## Computed effective hole mass, volume per atom and minimum direct gap for a set of crystals that contain phosphorus

Calculations with PBE+D4, carried out in CP2K 2026.2, gave the effective hole mass, volume per atom and minimum direct gap of 13 crystals that contain phosphorus shown in the table. The mean atomic mass was not calculated but followed directly from the formula of each crystal.

| crystal | structure | hole mass (mₑ) | volume per atom (Å³) | minimum direct gap (eV) | mean atomic mass (u) |
|---|---|---|---|---|---|
| LuPO4 | P6_222 | 4.04 | 13.79 | 5.47 | 45 |
| AgPH2O2 | C2/m | 1.25 | 13.35 | 2.67 | 29 |
| Al4As2PN | I-4 | 1.05 | 18.23 | 1.01 | 38 |
| Al2PN | Pmc2_1 | 0.45 | 14.62 | 0.75 | 25 |
| Al4SbAs2P | Pmm2 | 0.35 | 23.56 | 0.79 | 51 |
| BP | zinc blende | 0.28 | 11.39 | 3.47 | 21 |
| Al5In2Sb5P2 | Cm | 0.27 | 27.80 | 0.41 | 74 |
| Al6Sb3AsP2 | Pmm2 | 0.24 | 24.88 | 0.87 | 55 |
| NaCaIn3P4 | P-43m | 0.22 | 26.40 | 0.59 | 59 |
| Al2Ga2As3P | Cm | 0.18 | 22.20 | 1.06 | 56 |
| NaSrIn3P4 | P-43m | 0.17 | 27.74 | 0.34 | 64 |
| AlGa7As7P | Cm | 0.12 | 22.60 | 0.62 | 67 |
| In5AsP4 | I-4m2 | 0.08 | 26.37 | 0.33 | 77 |

The minimum direct gap ranged from 0.33 eV for In5AsP4 to 5.47 eV for LuPO4. In most cases, a larger minimum direct gap was accompanied by a smaller volume per atom.

For Al5In2Sb5P2 and In5AsP4, the relation was reversed: Al5In2Sb5P2 had the larger minimum direct gap (0.41 eV, compared with 0.33 eV), yet its volume per atom (27.80 Å³) was larger than that of In5AsP4 (26.37 Å³). Al6Sb3AsP2 and Al2PN were also an exception: Al6Sb3AsP2 had the larger minimum direct gap (0.87 eV against 0.75 eV), yet its volume per atom was larger than that of Al2PN (24.88 Å³ against 14.62 Å³). A mean minimum direct gap of 0.42 eV was found for the 4 crystals that contain indium, against 1.86 eV for the others.